Listed below are the change in volume per atom, substitution energy and distance to the site's neighbours of 7 caesium-doped crystals. All values were calculated with PET-MAD-S 1.6 using UPET 0.3.1.

\begin{tabular}{lrrrrr}
\hline
crystal & crystal structure & defect & change in volume (\%) & substitution energy (eV) & mean distance to neighbours (Å) \\
\hline
Rb4Au7Sn2 & R-3m & Cs-doped, cell of 26 atoms & 0.467 & -0.074 & 3.9019 \\
Rb2SnBr6 & Fm-3m & Cs-doped, cell of 36 atoms & 0.792 & -0.222 & 3.8337 \\
KIn4 & I4/mmm & Cs-doped, cell of 25 atoms & 1.728 & 0.168 & 3.8872 \\
BaTiO3 & R3m & Cs-doped, −1.6\% biaxial strain in the (0001) plane, cell of 35 atoms & 0.718 & 4.891 & 2.9167 \\
K3Nb3B2O12 & P31m & Cs-doped, cell of 40 atoms & 0.859 & 0.406 & 3.1415 \\
BaYAgTe3 & Cmcm & Cs-doped, cell of 36 atoms & 1.257 & 2.037 & 3.7803 \\
Rb2TeBr6 & Fm-3m & Cs-doped, cell of 36 atoms & 0.624 & -0.256 & 3.8834 \\
\hline
\end{tabular}

A substitution energy of 4.891 eV is calculated for Cs-doped BaTiO3, the highest value in the table. The lowest, -0.256 eV, belongs to Cs-doped Rb2TeBr6. A tendency is seen for the substitution energy to be lower in crystals whose distance to the site's neighbours is larger. An exception is Cs-doped Rb4Au7Sn2: its distance to the site's neighbours is larger than that of Cs-doped Rb2TeBr6 (3.9019 Å against 3.8834 Å), yet its substitution energy is higher (-0.074 eV against -0.256 eV). Cs-doped KIn4 is also an exception. Although a larger distance to the site's neighbours is recorded for Cs-doped KIn4 than for Cs-doped Rb2SnBr6 (3.8872 Å vs. 3.8337 Å), a higher substitution energy is obtained for it (0.168 eV vs. -0.222 eV). For the 3 crystals that contain rubidium, the substitution energy averages -0.184 eV. The remaining crystals average 1.875 eV.

Only neutral defects are considered, and the pure elements serve as the source and sink of the exchanged atoms.